**Calculated density and minimum optical phonon frequency for crystals of three elements**

Below you'll find density and minimum optical phonon frequency for 13 crystals of three elements. These are calculated values. I used MACE with MACE-MPA-0. The mean atomic mass column comes straight from the formula, not from the calculations.

```
crystal,mean atomic mass (u),density (g/cm³),min. optical phonon at Γ (cm⁻¹)
Zr2TiO6 (Immm),36.3,5.58,-141.8
SrCuP (P6_3/mmc),60.7,4.82,86.3
Sc5PN4 (R-3m),31.2,4.08,114.7
LuTaO4 (P-4m2),70.0,10.41,-123.3
ZrW4C5 (P-6m2),88.7,13.67,69.2
CoCuPt2 (P2/m),128.2,15.32,67.9
Zn3N2O8 (P2_1/c),27.1,4.30,11.0
CoPtB2 (Pmn2_1),68.9,11.68,71.0
Cd3AsP (Cmme),88.6,5.70,-57.3
Zr3Hf4Mn (Pmm2),130.3,9.99,37.0
Mg3AsP (Cmme),35.8,2.59,-70.2
SrZrN2 (R-3m),51.7,5.84,83.4
K2ZnO2 (Immm),35.1,3.20,-124.4
```

In this set, density and minimum optical phonon frequency look unrelated. The minimum optical phonon frequency is almost equal for LuTaO4 (-123.3 cm⁻¹) and K2ZnO2 (-124.4 cm⁻¹). The density is not. It is 10.41 g/cm³ for LuTaO4 and 3.20 g/cm³ for K2ZnO2. The 4 crystals that contain oxygen have a mean minimum optical phonon frequency of -94.6 cm⁻¹. The others average 44.7 cm⁻¹. Zr2TiO6 has the lowest minimum optical phonon frequency here, -141.8 cm⁻¹. At the other end is Sc5PN4, with 114.7 cm⁻¹. A minus sign in the phonon table marks an imaginary frequency. Where you see one, the structure is not stable as given.